This table collects 9 crystals of space group Pm-3n together with their densities of states near the Fermi level. The values come from calculations with PBE, run in SIESTA. Before these calculations, the crystal structures had been relaxed with a different method, r2SCAN. Unlike the other columns, the mean atomic mass is not calculated from the crystal structure but from the formula alone.

| crystal | mean atomic mass (u) | DOS within 0.2 eV of the Fermi level (states/eV per atom) |
|---|---|---|
| V3Si | 45.2 | 1.49 |
| V3Sn | 67.9 | 1.44 |
| Nb3Si | 76.7 | 1.33 |
| Ti3Ir | 84.0 | 1.38 |
| V3Ir | 86.3 | 0.65 |
| V3Pt | 87.0 | 1.38 |
| V3Au | 87.4 | 1.79 |
| Nb3Ge | 87.8 | 1.42 |
| Zr3Sn | 98.1 | 1.42 |

In this table, the mean atomic mass and the density of states near the Fermi level are not related in any clear way.